# Table of densities: crystals that contain aluminium

The table collects calculated densities for 9 crystals that contain aluminium. The method was PBE, and the program VASP 6.6.1. Unlike the other columns, the mean atomic mass was not calculated but taken from the formula.

| crystal | structure | mean atomic mass (u) | density (g/cm³) |
|---|---|---|---|
| La2AlPt4Si2Ge | P4mm | 121.4 | 10.53 |
| Nb12AlAgPt2 | P2/m | 102.5 | 9.70 |
| ScAlInBiO6 | R3 | 49.2 | 5.94 |
| AlGaIn2N4 | I-4 | 47.8 | 5.92 |
| LuAlS3 | C2/m | 59.6 | 4.70 |
| Sc4AlGaN6 | C2/m | 30.0 | 4.62 |
| Al4Sb3N | P-43m | 60.9 | 4.28 |
| Ti5Al2C3 | R-3m | 32.9 | 4.13 |
| AlH3Se3 | P2_12_12_1 | 38.1 | 3.65 |

Of all the crystals listed, La2AlPt4Si2Ge has the highest density (10.53 g/cm³) and AlH3Se3 the lowest (3.65 g/cm³). There is a tendency for density and mean atomic mass to go together: a higher density generally comes with a higher mean atomic mass. The tendency has exceptions. One is AlGaIn2N4, which has a higher density than Al4Sb3N (5.92 g/cm³ against 4.28 g/cm³) but a mean atomic mass of 47.8 u, lower than the 60.9 u of Al4Sb3N. The heavier atoms of Al4Sb3N would by themselves make it denser than AlGaIn2N4. They occupy more space, however, at 23.6 Å³ per atom against 13.4 Å³, and this is what makes Al4Sb3N the less dense crystal, because density is the mean atomic mass divided by the volume per atom.